## Computed minimum direct gap and electron affinity of selected films that contain zinc

We calculated the minimum direct gap and electron affinity of 9 films that contain zinc with PW91, using GPAW. The table shows the results. All structures used here had first been relaxed with PBEsol.

| crystal | crystal structure | film | minimum direct gap (eV) | electron affinity (eV) |
|---|---|---|---|---|
| ZnO(001) | rock salt | 14.9 Å | 2.313 | 4.278 |
| MgZnO2(010) | – | 11 Å, Mg at the surface | 1.744 | 3.520 |
| Zn2SeS(11-20) | R3m | 7.8 Å | 2.212 | 3.695 |
| Zn6Te5Se(100) | C2 | 19.1 Å | 1.523 | 3.665 |
| Zn2TeSe(11-20) | P3m1 | 4.1 Å | 3.003 | 2.741 |
| ZnCd2Te3(11-20) | P3m1 | 6.7 Å | 1.700 | 3.545 |
| ZnP2(001) | P4_12_12 | 4.6 Å | 1.880 | 3.521 |
| ZnCdHgSe3(11-20) | P3m1 | 10.5 Å | 1.021 | 4.535 |
| ZnHgSeS(11-20) | R3m | 4.1 Å | 1.901 | 3.805 |

The minimum direct gap does not follow the electron affinity in any clear way for these crystals. The largest electron affinity belongs to ZnCdHgSe3(11-20), at 4.535 eV, while Zn2TeSe(11-20) has the smallest, at 2.741 eV.